# Formation energy, effective hole mass, birefringence and electronic permittivity of crystals of space group I-4

We list 8 crystals of space group I-4 in the table below. Each row shows the formation energy, effective hole mass, birefringence and electronic permittivity of one crystal. These values were computed with r2SCAN in the unnamed code.

| crystal | formation energy (eV/atom) | hole mass (mₑ) | birefringence, extraordinary less ordinary index | electronic relative permittivity |
|---|---|---|---|---|
| LiCdAgSiS4 | -0.87 | 1.1 | -0.0561 | 5.08 |
| CaMgAlAgS4 | -1.42 | 1.9 | -0.0851 | 4.37 |
| AlAgSiSe4 | -0.64 | 0.9 | -0.0467 | 6.22 |
| Na2BeSnS4 | -1.06 | 0.7 | 0.0194 | 4.45 |
| Sr2SiGeN4 | -1.02 | 1.3 | -0.0866 | 4.98 |
| Li2BeSnS4 | -1.12 | 0.7 | 0.0794 | 4.72 |
| Na2AlGaS4 | -1.30 | 0.8 | 0.0020 | 4.02 |
| Mg4BeSe5 | -1.34 | 0.5 | 0.0021 | 4.52 |

Among these crystals, the formation energy is highest for AlAgSiSe4 (-0.64 eV/atom). It is lowest for CaMgAlAgS4 (-1.42 eV/atom). Where the electronic permittivity is higher, the formation energy is usually higher too. CaMgAlAgS4 and Na2AlGaS4 form an exception. CaMgAlAgS4 has the higher electronic permittivity of the two, with 4.37 against 4.02. Its formation energy, however, is lower, with -1.42 eV/atom against -1.30 eV/atom. The 3 crystals that contain silicon have a mean formation energy of -0.84 eV/atom. The remaining crystals have a mean of -1.25 eV/atom. Compare CaMgAlAgS4 with Na2BeSnS4. Their electronic permittivity is close, at 4.37 and 4.45. Their formation energy is clearly different, at -1.42 eV/atom and -1.06 eV/atom.